This memo covers 12 crystals of space group Cmmm that contain fluorine. Their minimum direct gaps come from PBEsol calculations run in Quantum ESPRESSO 7.5 and are given in the table that follows. Do not count the mean atomic mass among the computed results. It is fixed by the formula.

| crystal | minimum direct gap (eV) | mean atomic mass (u) |
|---|---|---|
| MgCdF4 | 4.28 | 35.45 |
| CaMgF4 | 6.74 | 23.40 |
| KAl2TlF8 | 5.85 | 37.45 |
| AgBiF4 | 1.48 | 65.47 |
| CaZnF4 | 4.95 | 30.24 |
| AgSbF4 | 1.64 | 50.94 |
| KAl2AgF8 | 3.23 | 29.41 |
| AgPF4 | 1.98 | 35.81 |
| AlAuF4 | 0.75 | 49.99 |
| CaCdF4 | 4.45 | 38.08 |
| BeCdF4 | 4.12 | 32.90 |
| K2YTe2F | 1.36 | 73.55 |

In most rows, a higher mean atomic mass is paired with a smaller minimum direct gap. Treat this as a tendency, not a rule. KAl2TlF8 and KAl2AgF8 go against this tendency. The mean atomic mass of KAl2TlF8 (37.45 u) is higher than that of KAl2AgF8 (29.41 u), yet its minimum direct gap (5.85 eV) is larger than the minimum direct gap of KAl2AgF8 (3.23 eV).

Keep in mind that these calculations say nothing about whether every crystal listed can actually be made. Some are known only on paper.